The following 13 crystals with the rock-salt structure were calculated with G0W0@PBE in ABINIT. The table gives their band gaps. The calculations use geometries relaxed earlier with r2SCAN. Mean atomic masses are taken from the chemical formulas, not from the calculations.

\begin{tabular}{lrr}
\hline
crystal & mean atomic mass (u) & band gap (eV) \\
\hline
KF & 29 & 9.89 \\
RbF & 52 & 9.03 \\
KCl & 37 & 8.12 \\
KBr & 60 & 6.91 \\
KI & 83 & 6.01 \\
LiI & 67 & 5.95 \\
RbI & 106 & 5.93 \\
CaO & 28 & 5.88 \\
SrO & 52 & 5.08 \\
CaS & 36 & 4.20 \\
AgBr & 94 & 1.82 \\
BN & 12 & 1.63 \\
PbSe & 143 & 0.50 \\
\hline
\end{tabular}

In this set, the mean atomic mass does not follow the band gap in any clear way.